## Grüneisen parameter and entropy at 298 K of crystals of space group P4/mmm

Below you'll find Grüneisen parameter and entropy at 298 K for 11 crystals of space group P4/mmm. These are calculated values. I used VASP with PBEsol.

```
crystal  Grüneisen parameter at 300 K  entropy at 298 K (J/(K·mol of atoms))
LiCu                              1.4                                  27.02
SrAg                              1.6                                  51.76
ZrTiC2                            1.7                                  15.03
ScAl2In                           1.7                                  29.53
Al3Co                             1.8                                  24.81
NbAlRu2                           1.8                                  26.87
ScAlIr2                           2.0                                  28.88
Sc2AgRh                           2.0                                  37.42
ZrInN2                            2.0                                  23.50
Al2CuRh                           2.1                                  28.30
Mg2AgAu                           2.2                                  38.65
```

SrAg has the highest entropy at 298 K, at 51.76 J/(K·mol of atoms). ZrTiC2 has the lowest, at 15.03 J/(K·mol of atoms). In this set, Grüneisen parameter and entropy at 298 K look unrelated. Group the crystals by whether they contain silver. The 3 that do have a mean entropy at 298 K of 42.61 J/(K·mol of atoms). The others come to 25.49 J/(K·mol of atoms). Compare LiCu and NbAlRu2. Their entropies at 298 K are close, 27.02 J/(K·mol of atoms) and 26.87 J/(K·mol of atoms). Their Grüneisen parameters, 1.4 and 1.8, are clearly apart.